For 18 crystals of space group Cm, longitudinal speed of sound, maximum zone-centre phonon frequency without LO shift, Young's modulus and transverse speed of sound were calculated with PET-OMat-S, using UPET 0.3.1. The table gives the results.

```
crystal         longitudinal speed of sound (km/s)  max. phonon at Γ, no LO shift (cm⁻¹)  Young's modulus (GPa)  transverse speed of sound (km/s)
BiSb3Te3Se3                                   2.44                                   183                     33                             1.532
ZrHf2Ti2N5                                    6.88                                   574                    346                             3.838
HfTi7Si8                                      7.30                                   456                    228                             4.279
TaNbBi2                                       3.51                                   198                     86                             1.601
Al4Ga4SbN7                                    6.49                                   764                    174                             3.801
Co2NiRu                                       5.57                                   255                    257                             3.221
WMoN3F3                                       5.50                                   893                    113                             2.989
ZnCdCu2O4                                     4.81                                   504                     58                             1.880
FeCoB                                         7.19                                   547                    317                             3.969
Ti4TeSe2S5                                    4.14                                   346                     55                             2.304
Ta2NbPO10                                     5.88                                   992                    177                             3.292
Ga3Sn                                         3.37                                   212                     48                             1.766
MgNbVO6                                       5.93                                   875                     96                             3.014
CoRu                                          5.87                                   253                    328                             3.525
Si7Ge4Sn3                                     5.34                                   459                    102                             3.177
Ni3SiSn3                                      4.54                                   276                    114                             2.334
Al3Ga3Bi2SbAs3                                4.07                                   300                     72                             2.343
Ga6AsN5                                       6.26                                   623                    189                             3.586
```

Sorting by longitudinal speed of sound brings out a trend. A higher longitudinal speed of sound generally means a higher maximum zone-centre phonon frequency without LO shift. The tendency does not always hold. For HfTi7Si8, the longitudinal speed of sound is higher than for WMoN3F3 (7.30 km/s against 5.50 km/s), and still its maximum zone-centre phonon frequency without LO shift is lower (456 cm⁻¹ against 893 cm⁻¹). The same break shows for FeCoB against Ta2NbPO10. With the higher longitudinal speed of sound, 7.19 km/s against 5.88 km/s, FeCoB still has a maximum zone-centre phonon frequency without LO shift that is lower, 547 cm⁻¹ against 992 cm⁻¹.